The table lists the band gap, density and volume per atom of 12 crystals that contain sodium, calculated with r2SCAN in the unnamed code. The mean atomic mass follows directly from the formula of each crystal and is not a calculated result.

```
crystal         structure  band gap (eV)  mean atomic mass (u)  density (g/cm³)  volume per atom (Å³)
Na5In3O4               P2            0.0                  43.6             3.90                 18.58
NaAuPb               Fmmm            0.0                 142.4             9.66                 24.48
Na2H3                R-3c            0.0                   9.8             1.21                 13.51
Na2AuPdPb2           F222            0.0                 127.3             9.09                 23.25
NaLuRhSb            P-42m            0.0                 105.7             8.47                 20.71
NaHg2SI            P4/mmm            0.0                 116.6             6.32                 30.65
Na4Ag3AuTe2Se2       Fmm2            0.4                  85.5             6.02                 23.59
NaLi3PbO4             P-1            1.9                  35.0             5.25                 11.06
Na3Y3Se2S4            P-1            2.6                  51.8             3.64                 23.64
NaLiTa2O6             R32            3.5                  48.8             7.19                 11.26
NaLiI6O16             P-4            3.7                  43.6             4.67                 15.53
Cs2NaInF6           Fm-3m            6.5                  51.8             4.90                 17.55
```

- The volume per atom is largest for NaHg2SI, with 30.65 Å³, and smallest for NaLi3PbO4, with 11.06 Å³.
- The mean atomic mass and the volume per atom tend to rise together, with a higher mean atomic mass usually accompanied by a larger volume per atom.
- One departure from this is found for NaLuRhSb compared with Na3Y3Se2S4. The mean atomic mass is higher for NaLuRhSb (105.7 u against 51.8 u), but the volume per atom is smaller (20.71 Å³ against 23.64 Å³).
- Among the 3 crystals that contain lithium, the volume per atom averages 12.62 Å³, against 21.77 Å³ among the others.

These results do not show that every crystal listed can be made. Some of them exist only on paper.